The table below lists the band gap, longitudinal speed of sound, transverse speed of sound and Poisson's ratio of 13 crystals of space group R3, which I calculated with PBEsol in VASP 6.6.1.

```
crystal      band gap (eV)  longitudinal speed of sound (km/s)  transverse speed of sound (km/s)  Poisson's ratio
Li2TaBiO6             1.61                               5.505                             3.301             0.22
AlGa4InP6             1.24                               5.976                             3.402             0.26
MgZnSi2O6             4.54                               8.675                             4.772             0.28
Li2TiWO6              3.59                               5.318                             2.878             0.29
AlGa3O6               3.29                               7.914                             4.262             0.30
LuYScAlO6             4.37                               6.734                             3.602             0.30
Zr3Si3N8              2.42                               7.313                             3.893             0.30
YScGa2O6              3.48                               7.119                             3.650             0.32
ZnSnBi2O6             3.02                               4.093                             1.906             0.36
PdPt3Te5Se3           0.00                               3.925                             1.807             0.37
PdPt3Te3Se5           0.00                               4.002                             1.820             0.37
Hf3Sn3N8              1.11                               4.359                             1.884             0.39
Ag3SCl                0.65                               3.510                             1.483             0.39
```

Looking at the transverse speeds of sound and longitudinal speeds of sound together, a higher transverse speed of sound is mostly accompanied by a higher longitudinal speed of sound. This does not hold for ZnSnBi2O6 and Hf3Sn3N8. Although the transverse speed of sound of ZnSnBi2O6 is higher (1.906 km/s compared with 1.884 km/s), its longitudinal speed of sound of 4.093 km/s is lower than the 4.359 km/s of Hf3Sn3N8. I obtain the highest transverse speed of sound for MgZnSi2O6, with 4.772 km/s, and the lowest for Ag3SCl, with 1.483 km/s.